Calculated density of states near the Fermi level, volume per atom and formation energy of crystals of space group P-4m2

This table holds calculated density of states near the Fermi level, volume per atom and formation energy for 8 crystals of space group P-4m2. I ran the calculations in GPAW 26.7.0 at the PBE level.

```
crystal	DOS within 0.2 eV of the Fermi level (states/eV per atom)	volume per atom (Å³)	formation energy (eV/atom)
TaSiC2	0.529	12.547	0.1946
TiNbO4	0.653	10.523	-2.6482
SnPb3	0.247	41.691	0.1896
GeSn2C	0.185	22.492	0.6251
RbScCuN2	0.518	19.105	-0.3834
Cu2IN	0.717	20.093	0.4900
AlSbAs2	0.348	28.522	0.0220
Li2MnCoP2	0.553	13.566	-0.6716
```

As a rule, the density of states near the Fermi level falls as the volume per atom rises in this table, though not in every case. The tendency does not hold for Cu2IN and TaSiC2. The volume per atom of Cu2IN is larger (20.093 Å³ against 12.547 Å³), but its density of states near the Fermi level (0.717 states/eV per atom) is higher than that of TaSiC2 (0.529 states/eV per atom). Of the crystals listed, SnPb3 has the largest volume per atom (41.691 Å³) and TiNbO4 the smallest volume per atom (10.523 Å³).